# Crystals of space group P4/mmm that contain carbon: lattice parameter c and volume per atom

Here are 7 crystals of space group P4/mmm that contain carbon with their lattice parameter c and volume per atom, all calculated with LDA in SIESTA 5.4.2.

| crystal | c (Å) | volume per atom (Å³) |
|---|---|---|
| Mn6GaSnC2 | 3.78 | 10.78 |
| TiTaC2 | 4.35 | 10.31 |
| ZrVC2 | 4.36 | 10.67 |
| ZrTiC2 | 4.47 | 11.24 |
| HfTaC2 | 4.48 | 11.32 |
| ZrTaC2 | 4.51 | 11.53 |
| ZrNbC2 | 4.52 | 11.64 |

As a rule, though not a strict one, a crystal with a larger lattice parameter c also has a larger volume per atom. Against this tendency, TiTaC2 has a larger lattice parameter c than Mn6GaSnC2 (4.35 Å against 3.78 Å) and yet a smaller volume per atom (10.31 Å³ against 10.78 Å³).

Of the crystals in the table, 4 contain zirconium. Their mean lattice parameter c is 4.46 Å, against 4.20 Å for the others. ZrNbC2 has the largest lattice parameter c in the table, 4.52 Å, and Mn6GaSnC2 the smallest, 3.78 Å.